For 9 films that contain selenium, we calculated the ionisation energy, electron affinity and band gap with vdW-DF-cx, using SIESTA, and collect the results here. Before these calculations, the crystal structures were relaxed with PBEsol.

```
crystal	crystal structure	film	ionisation energy (eV)	electron affinity (eV)	band gap (eV)
MgZnSe2(10-10)	P6_3mc	10.6 Å	6.185	4.6	1.6
SnPbSeS(11-20)	R3m	8.4 Å	4.420	3.5	0.9
CsGaSe3(010)	P2_1/c	6.4 Å	4.110	2.0	2.1
Zn4CdSe5(100)	I-4m2	6.1 Å	5.518	3.5	2.0
SnPb4Se5(100)	I4/mmm	4.3 Å	4.658	3.3	1.4
GaAgTeSe(010)	Cc	8.6 Å	5.256	3.9	1.4
Zn3Hg2SeS4(010)	Imm2	7.9 Å	5.383	4.2	1.2
CdPbSeS(11-20)	R3m	8.2 Å	4.840	3.5	1.3
LiAgSe(100)	P2_1	8.2 Å	5.145	3.4	1.8
```

Looking across the table, ionisation energy and electron affinity mostly move together, a higher ionisation energy usually meaning a larger electron affinity. Compare Zn4CdSe5(100) and GaAgTeSe(010): Zn4CdSe5(100) has the higher ionisation energy, 5.518 eV against 5.256 eV, yet its electron affinity of 3.5 eV is smaller than the 3.9 eV found for GaAgTeSe(010). In this set, the ionisation energy is highest for MgZnSe2(10-10) (6.185 eV) and lowest for CsGaSe3(010) (4.110 eV). Averaged over the 3 entries that contain zinc, the ionisation energy is 5.695 eV. For the rest it is 4.738 eV.